Table of minimum direct gap and formation energy for crystals of two elements

This table collects calculated values of minimum direct gap and formation energy for 13 crystals of two elements. The calculations used PW91 as implemented in VASP 6.6.1. The mean atomic mass in the table comes from the chemical formula, not from the calculations.

| crystal | structure | mean atomic mass (u) | minimum direct gap (eV) | formation energy (eV/atom) |
|---|---|---|---|---|
| GeTe | R3m | 100.1 | 0.76 | -0.101 |
| HfO2 | Pca2_1 | 70.2 | 4.57 | -3.639 |
| HfO2 | P4_2/nmc | 70.2 | 4.74 | -3.612 |
| HfO2 | rutile | 70.2 | 3.89 | -3.639 |
| Sn3N4 | I-43d | 58.9 | 0.23 | 0.328 |
| SiGe2 | Pm | 57.8 | 0.60 | 0.029 |
| Ge3N4 | P6_3/m | 39.1 | 1.62 | -0.002 |
| Ge3N4 | Fd-3m | 39.1 | 1.72 | 0.070 |
| CrSi2 | P6_222 | 36.1 | 0.52 | -0.304 |
| Si7Ge | P-43m | 33.7 | 0.42 | 0.013 |
| MgO | rock salt | 20.2 | 4.57 | -2.831 |
| SiC | zinc blende | 20.0 | 4.56 | -0.281 |
| Si3N4 | I-43d | 20.0 | 4.23 | -1.030 |

The 4 crystals that contain oxygen have a mean formation energy of -3.430 eV/atom. The others average -0.142 eV/atom. Crystals with a higher formation energy tend to have a smaller minimum direct gap. One exception is Ge3N4 (Fd-3m). Its formation energy of 0.070 eV/atom exceeds the -0.304 eV/atom of CrSi2, but its minimum direct gap (1.72 eV) is larger than that of CrSi2 (0.52 eV).